Table of formation energy, band gap on the k-point mesh and maximum atomic spin moment for crystals that contain oxygen

Using VASP with PBE+U, we calculated the formation energy, band gap on the k-point mesh and maximum atomic spin moment of 10 crystals that contain oxygen. The table summarises these values. Gaps under 0.1 eV are given as zero. We should keep in mind that the mean atomic mass comes from the formula alone, not from the calculations.

| crystal | structure | formation energy (eV/atom) | mean atomic mass (u) | gap on the k-point mesh (eV) | max. spin moment of an atom (μB) |
|---|---|---|---|---|---|
| LiVPO5 | Aem2 | -2.641 | 21.1 | 2.3 | 1.06 |
| VCu2SiO5 | P2_1 | -1.967 | 31.8 | 0.0 | 1.86 |
| Rb2Cr6O13 | C2/m | -1.989 | 32.9 | 0.0 | 2.58 |
| SrCo2Sb2O7 | C2 | -1.823 | 46.7 | 1.3 | 2.93 |
| Cr2InBiO6 | R3 | -2.033 | 52.4 | 1.8 | 2.94 |
| NaLiMnO3 | Fdd2 | -2.013 | 22.1 | 1.6 | 3.21 |
| Cr4FeCoO8 | Imm2 | -2.152 | 32.2 | 2.3 | 3.71 |
| NaMn3Fe4O12 | Im-3 | -1.724 | 30.2 | 0.0 | 4.16 |
| TiFe5O8 | R-3m | -2.008 | 32.5 | 1.2 | 4.19 |
| K4MnSi2O7 | P-1 | -2.537 | 27.1 | 1.6 | 4.56 |

For the formation energy, the two extremes are NaMn3Fe4O12, at -1.724 eV/atom, and LiVPO5, at -2.641 eV/atom. There is a general tendency for the formation energy to be lower in crystals whose band gap on the k-point mesh is larger. Compare SrCo2Sb2O7 with Rb2Cr6O13. Although the band gap on the k-point mesh of SrCo2Sb2O7 (1.3 eV) is larger than that of Rb2Cr6O13 (0.0 eV), the formation energy of SrCo2Sb2O7 (-1.823 eV/atom) is higher than that of Rb2Cr6O13 (-1.989 eV/atom).